Band gap on the k-point mesh and maximum atomic spin moment of crystals that contain oxygen

For 11 crystals that contain oxygen we calculated the band gap on the k-point mesh and maximum atomic spin moment with r2SCAN, using VASP, and collected the results in the table below. All crystal structures were first relaxed with PBE+U, and the calculations were then done on those structures. A gap below 0.1 eV counts as zero. The mean atomic mass is included for reference. It follows from the formula and involves no calculation of the crystal.

| crystal | mean atomic mass (u) | gap on the k-point mesh (eV) | max. spin moment of an atom (μB) |
|---|---|---|---|
| ScCr3CuO8 (P6_3mc) | 30.2 | 0.0 | 2.5 |
| CrCoCu2O4 (C2/m) | 37.8 | 0.0 | 2.9 |
| Ba3Ni2MoO9 (P6_3/mmc) | 51.3 | 0.0 | 1.2 |
| CoAg2SiO4 (Pc) | 45.8 | 0.0 | 2.6 |
| Ga2Co4O7 (P6_3/mmc) | 37.5 | 0.4 | 2.6 |
| Mg2V2CuO8 (P2_1/c) | 26.3 | 1.4 | 0.6 |
| Na3MnPtO4 (Cmcm) | 42.6 | 1.6 | 3.6 |
| Cs2MnW3O12 (R-3m) | 59.1 | 1.6 | 2.8 |
| Co3Bi4O6F6 (P1) | 64.4 | 1.7 | 2.7 |
| LaYFe2O6 (Pmc2_1) | 43.5 | 1.8 | 4.0 |
| CsVO3 (Pbcm) | 46.4 | 3.2 | 0.0 |

Knowing the band gap on the k-point mesh of a crystal in this table tells you little about its maximum atomic spin moment. The largest maximum atomic spin moment here is that of LaYFe2O6, 4.0 μB, and the smallest is that of CsVO3, 0.0 μB.